The following 10 crystals of space group P-42_1c are listed with their formation energy, lattice parameter c, band gap and volume per atom, as calculated with PBEsol in the program VASP 6.6.1.

| crystal | formation energy (eV/atom) | c (Å) | band gap (eV) | volume per atom (Å³) |
|---|---|---|---|---|
| Sc2O3 | -3.45 | 5.5090 | 4.17 | 14.17 |
| Pd4S | -0.23 | 5.5428 | 0.00 | 14.43 |
| Bi2O3 | -1.27 | 5.5497 | 1.35 | 16.75 |
| Pd4Se | -0.17 | 5.6360 | 0.00 | 15.35 |
| In2O3 | -1.47 | 5.7225 | 0.85 | 15.33 |
| Y2O3 | -3.45 | 5.8717 | 3.40 | 17.54 |
| Na3PS4 | -0.91 | 7.0183 | 2.14 | 20.80 |
| Na3AsS4 | -0.77 | 7.0591 | 1.40 | 21.42 |
| Na3PSe4 | -0.74 | 7.2661 | 0.97 | 23.66 |
| Na3AsSe4 | -0.68 | 7.3127 | 0.38 | 24.19 |

As a rule, a larger band gap goes with a lower formation energy, though the pattern is not strict. One counterexample is Na3AsS4, whose band gap of 1.40 eV is larger than that of In2O3 (0.85 eV), although its formation energy, -0.77 eV/atom, is higher than the -1.47 eV/atom of In2O3. Of the crystals listed, 4 contain oxygen. Their mean formation energy is -2.41 eV/atom, while that of the others is -0.58 eV/atom. PBEsol usually underestimates band gaps compared with measurements.